## Computed change in volume per atom and distance to the site's neighbours of point defects in crystals that contain carbon

This log entry collects the change in volume per atom and distance to the site's neighbours of 9 point defects in crystals that contain carbon, calculated at the r2SCAN level in the unnamed code.

| crystal | crystal structure | defect | change in volume (%) | mean distance to neighbours (Å) |
|---|---|---|---|---|
| ZrHfCN | R3m | 12.5% Pb | 2.43 | 2.4902 |
| Zr3TiWC5 | R3m | 11.1% Hf | -0.21 | 2.2965 |
| HfSiC2 | P3m1 | Al-doped, cell of 72 atoms | 0.38 | 2.0926 |
| TiSiC2 | R3m | Al-doped, cell of 28 atoms | 1.21 | 2.0467 |
| Al6C3N2 | R-3m | B-doped, cell of 44 atoms | 0.92 | 2.0065 |
| Nb2AlMo2C3 | P6_3/mmc | 4.17% P | 1.21 | 2.3646 |
| ZrHfAl4C5 | R3m | Cl-doped, cell of 33 atoms | 2.92 | 2.6725 |
| Sc2C | CdI2 type | 11.1% Ge | 4.46 | 2.5581 |
| Zr8C3N5 | Cm | Si-doped, cell of 48 atoms | 2.06 | 2.4754 |

At the top of the range sits Sc2C with 11.1% Ge, with a change in volume per atom of 4.46 %. Zr3TiWC5 with 11.1% Hf is at the bottom with -0.21 %. As a rule, though with exceptions, the distance to the site's neighbours is larger in crystals whose change in volume per atom is larger. An exception is Al-doped TiSiC2 against Zr3TiWC5 with 11.1% Hf. Its change in volume per atom is larger (1.21 % against -0.21 %), yet its distance to the site's neighbours is smaller (2.0467 Å against 2.2965 Å).